# Table of gap between filled and empty levels and maximum atomic spin moment: point defects in crystals that contain oxygen

The gap between filled and empty levels and maximum atomic spin moment of 7 point defects in crystals that contain oxygen were computed with the unnamed code, using DD-r2SCANH, and are shown in the following table. The crystal structures had been relaxed with r2SCAN before these calculations.

```
crystal   crystal structure                        defect  gap between filled and empty levels (eV)  max. spin moment of an atom (μB)
Ag3SeNO3                R3c    Br-doped, cell of 32 atoms                                     0.000                               0.3
SrSc2O4                Cmcm  Sc vacancy, cell of 41 atoms                                     0.574                               0.9
CaFeSeO                Pnma  Ca vacancy, cell of 31 atoms                                     0.690                               3.7
CaTiGeO5               C2/c    In-doped, cell of 32 atoms                                     0.797                               0.3
GeO2                   Pbcn    Li-doped, cell of 24 atoms                                     0.824                               0.8
SnO2                 rutile                       12.5% P                                     1.655                               0.6
SrMoO4               I4_1/a    Ti-doped, cell of 24 atoms                                     3.631                               0.8
```

Of the crystals in the table, Ti-doped SrMoO4 has the largest gap between filled and empty levels (3.631 eV) and Br-doped Ag3SeNO3 the smallest (0.000 eV). Knowing the maximum atomic spin moment of a crystal in this table tells little about its gap between filled and empty levels.